# Sheets that contain bromine: calculated electron affinity and band gap

Here you find 10 sheets that contain bromine with their electron affinity and band gap, each calculated with r2SCAN in GPAW. All calculations use geometries relaxed beforehand with PBEsol.

```
crystal     electron affinity (eV)  band gap (eV)
TiCdBr3Cl3                    5.62           1.98
Al2PBr                        4.22           0.77
CrBr3                         4.56           2.29
AlGaPBr                       4.91           0.68
CrBr2Cl                       4.62           2.29
Cr3CoS4Br4                    6.07           0.19
TiCdBr6                       5.56           1.78
YBrO                          2.11           5.44
BiBrO                         4.60           2.86
SbBrO                         4.80           2.06
```

The electron affinity ranges from 2.11 eV for YBrO up to 6.07 eV for Cr3CoS4Br4. In general, a larger band gap goes with a smaller electron affinity in this table. Compare CrBr2Cl and Al2PBr: the band gap is 2.29 eV for CrBr2Cl and 0.77 eV for Al2PBr, while the electron affinity is 4.62 eV and 4.22 eV. So CrBr2Cl has the larger band gap but a larger electron affinity. TiCdBr3Cl3 likewise departs from the pattern when you set it beside AlGaPBr. Its band gap is larger (1.98 eV versus 0.68 eV), but its electron affinity is larger, with 5.62 eV against 4.91 eV. Split the table into the 3 crystals that contain oxygen and the rest. The mean electron affinity is 3.84 eV in the first group and 5.08 eV in the second.